Calculation record: volume per atom and density of crystals that contain oxygen

For 9 crystals that contain oxygen, the volume per atom and density were calculated with PBE, using the unnamed code, and are listed below. The mean atomic mass requires no calculation. It is fixed by the formula.

| crystal | structure | volume per atom (Å³) | density (g/cm³) | mean atomic mass (u) |
|---|---|---|---|---|
| Cd4SbO | I4/mmm | 28.1 | 5.8 | 97.9 |
| Bi3O | P4/mmm | 27.8 | 9.6 | 160.7 |
| LaHfO | Cmmm | 19.8 | 9.3 | 111.1 |
| Sn3O4 | C2/m | 19.4 | 5.1 | 60.0 |
| ZnGa4O2 | P-3m1 | 17.6 | 5.1 | 53.8 |
| Cd2O | CdI2 type | 16.8 | 7.9 | 80.3 |
| Mg2Ti3O3 | Pm-3m | 12.4 | 4.0 | 30.0 |
| CaTiO3 | cubic perovskite | 11.7 | 3.9 | 27.2 |
| CuO | zinc blende | 11.6 | 5.7 | 39.8 |

In the table, the volume per atom of Cd4SbO (28.1 Å³) is the largest, and that of CuO (11.6 Å³) the smallest. Crystals with a larger volume per atom tend to have a higher mean atomic mass. Compared with Bi3O, Cd4SbO has a larger volume per atom (28.1 Å³ against 27.8 Å³) but a mean atomic mass that is lower (97.9 u against 160.7 u). This pair runs against the tendency. For Cd4SbO and Bi3O, the volume per atom nearly coincides (28.1 Å³, 27.8 Å³), while the mean atomic mass separates them (97.9 u, 160.7 u).